### Computed values of band gap and ionisation energy for films with (100) faces

Calculations with LDA in Quantum ESPRESSO were carried out for 10 films with (100) faces, and the resulting band gap and ionisation energy are tabulated below. Prior to these calculations, each crystal structure was relaxed with PBEsol.

| crystal | crystal structure | film | band gap (eV) | ionisation energy (eV) |
|---|---|---|---|---|
| HfO2(100) | – | 12 Å, O at the surface | 4.0 | 8.0 |
| ZrO2(100) | – | 8 Å, O at the surface | 3.5 | 7.6 |
| SiGeSn(100) | C2/m | 6.2 Å, H-capped | 0.9 | 4.8 |
| Al2O3(100) | C2/m | 22.9 Å | 4.3 | 7.1 |
| GeTe(100) | – | 12 Å, Ge at the surface | 0.4 | 4.5 |
| IrSbTe(100) | Pca2_1 | 12.8 Å | 0.2 | 5.0 |
| SiO2(100) | rutile | 14.7 Å | 4.5 | 8.8 |
| Nb2O5(100) | C2/m | 6.4 Å | 2.0 | 6.1 |
| Al5As3P2(100) | I-4m2 | 5.9 Å | 0.2 | 5.6 |
| YTaO4(100) | P2_1 | 15.3 Å | 2.8 | 7.1 |

If the crystals are compared pairwise, the one with the larger band gap mostly also has the higher ionisation energy. An exception to this is found in SiGeSn(100) and Al5As3P2(100). The band gap of SiGeSn(100) is larger (0.9 eV against 0.2 eV), yet its ionisation energy is lower, at 4.8 eV compared with 5.6 eV. For the 6 crystals that contain oxygen, the band gap averages 3.5 eV. The remaining crystals average 0.4 eV.